### Computed ionisation energy and band gap for films with (11-20) faces that contain carbon

Below are 9 films with (11-20) faces that contain carbon with their ionisation energy and band gap. The values come from calculations with LDA, run in CP2K. The geometries come from an earlier relaxation with PBEsol.

| crystal | crystal structure | film | ionisation energy (eV) | band gap (eV) |
|---|---|---|---|---|
| In2CS(11-20) | R3m | 3.8 Å | 5.4 | 0.997 |
| Si7C(11-20) | R3m | 3.7 Å | 5.3 | 0.679 |
| Si4GeC(11-20) | P3m1 | 3.6 Å | 5.1 | 0.579 |
| Si2GeC(11-20) | P3m1 | 3.4 Å | 5.0 | 0.604 |
| SiGe2C(11-20) | P3m1 | 3.5 Å | 4.8 | 0.403 |
| Si2Ge5C(11-20) | P3m1 | 9.4 Å | 4.8 | 0.319 |
| VGaC2(11-20) | R3m | 9.9 Å | 4.7 | 0.538 |
| SiGe6C(11-20) | P3m1 | 3.8 Å | 4.6 | 0.471 |
| SnC(11-20) | P3m1 | 3.5 Å | 4.4 | 0.247 |

The ionisation energy ranges from 4.4 eV for SnC(11-20) to 5.4 eV for In2CS(11-20). Most pairs of crystals follow one pattern. The one with the larger band gap also has the higher ionisation energy. Compare SiGe6C(11-20) and Si2Ge5C(11-20). The band gap is larger for SiGe6C(11-20) (0.471 eV) than for Si2Ge5C(11-20) (0.319 eV). The ionisation energy is lower for SiGe6C(11-20) (4.6 eV) than for Si2Ge5C(11-20) (4.8 eV).